The minimum optical phonon frequency, density and maximum zone-centre phonon frequency without LO shift of crystals of space group P-6 that contain nitrogen

Using PET-OMAD-S in UPET, we calculated the minimum optical phonon frequency, density and maximum zone-centre phonon frequency without LO shift of 13 crystals of space group P-6 that contain nitrogen, and the results are collected in the table below. Mean atomic masses come straight from the formulae rather than from the calculations.

```
crystal   min. optical phonon at Γ (cm⁻¹)  mean atomic mass (u)  density (g/cm³)  max. phonon at Γ, no LO shift (cm⁻¹)
Nb3B3N8                              -302                    30            4.581                               1056.24
Ta3B3N8                              -361                    49            7.392                               1054.14
V3B3N8                                133                    21            3.700                               1027.05
Si3Ge3N8                               86                    30            4.317                                968.85
Sc3V3N8                                66                    29            3.333                                951.41
Si3Pb3N8                             -139                    58            7.119                                892.62
Hf3Ge3N8                               61                    62            7.064                                863.22
Ge3Sn3N8                             -112                    49            5.774                                831.02
Ti3Sn3N8                             -331                    44            4.811                                820.07
Hf3Sn3N8                             -219                    72            7.152                                792.57
Zr3Sn3N8                             -254                    53            5.230                                777.60
ZrTaN2                                167                    75           10.514                                712.83
Ta2NbN3                               153                    83           12.193                                697.82
```

The maximum zone-centre phonon frequency without LO shift spans the range from 697.82 cm⁻¹ for Ta2NbN3 to 1056.24 cm⁻¹ for Nb3B3N8. The mean atomic mass and the maximum zone-centre phonon frequency without LO shift pull in opposite directions for most of these crystals, a higher mean atomic mass generally coming with a lower maximum zone-centre phonon frequency without LO shift.

One pair that breaks the pattern is Ta3B3N8 and Sc3V3N8. Although Ta3B3N8 has a higher mean atomic mass (49 u, compared with 29 u for Sc3V3N8), its maximum zone-centre phonon frequency without LO shift is higher (1054.14 cm⁻¹, compared with 951.41 cm⁻¹). The series Ti3Sn3N8 820.07 cm⁻¹, Zr3Sn3N8 777.60 cm⁻¹, Hf3Sn3N8 792.57 cm⁻¹, in which only one element moves down its group, shows no steady trend in the maximum zone-centre phonon frequency without LO shift. Some of the phonon frequencies in the table are listed as negative. These are imaginary frequencies, and they show that the structure is not stable as it stands.